**The calculated longitudinal speed of sound, transverse speed of sound and mean nearest-neighbour distance of a set of crystals of space group P1**

What follows is a set of 12 crystals of space group P1, with the longitudinal speed of sound, transverse speed of sound and mean nearest-neighbour distance of each worked out by calculation with PET-MAD-S 1.6 in UPET 0.3.1.

| crystal | longitudinal speed of sound (km/s) | transverse speed of sound (km/s) | mean nearest-neighbour distance (Å) |
|---|---|---|---|
| Cd2Cu4Si2Te7Se | 3.578 | 1.74 | 2.534 |
| Zn2Pb2SbAsP2 | 3.798 | 2.06 | 2.480 |
| Si4Ge4SnPb3 | 3.839 | 2.03 | 2.495 |
| Ga2In4Sb3AsP2 | 4.111 | 2.29 | 2.530 |
| Zn2Sn2SbAsP2 | 4.475 | 2.54 | 2.462 |
| Zn2Ge2SbAsP2 | 4.914 | 2.83 | 2.400 |
| Zn2Si2SbAsP2 | 5.504 | 3.22 | 2.344 |
| ScGa4In3N8 | 6.470 | 3.44 | 1.998 |
| Zn4SiGe3N8 | 7.137 | 3.89 | 1.864 |
| Sc4AlGa2BN8 | 7.324 | 4.48 | 1.870 |
| MgZn3Si4N8 | 8.895 | 5.17 | 1.815 |
| Si5C7 | 10.911 | 6.66 | 1.720 |

As a loose trend, the longitudinal speed of sound is higher in those crystals whose transverse speed of sound is higher. The trend is not without exceptions. The transverse speed of sound of Zn2Pb2SbAsP2 is higher than that of Si4Ge4SnPb3, 2.06 km/s compared with 2.03 km/s, but the longitudinal speed of sound of Zn2Pb2SbAsP2 is lower: 3.798 km/s against 3.839 km/s. If the table is split in two, the 5 crystals that contain phosphorus average 2.59 km/s in transverse speed of sound, while the remaining ones average 3.92 km/s. The series Zn2Si2SbAsP2 3.22 km/s, Zn2Ge2SbAsP2 2.83 km/s, Zn2Sn2SbAsP2 2.54 km/s, Zn2Pb2SbAsP2 2.06 km/s shows the transverse speed of sound decreasing steadily as one element is swapped for the next one down its group. No crystal in the table has a transverse speed of sound above that of Si5C7, which comes to 6.66 km/s, and none falls below that of Cd2Cu4Si2Te7Se, at 1.74 km/s.

Calculations of this type do not settle whether every crystal listed here can be made, and some of them are purely hypothetical.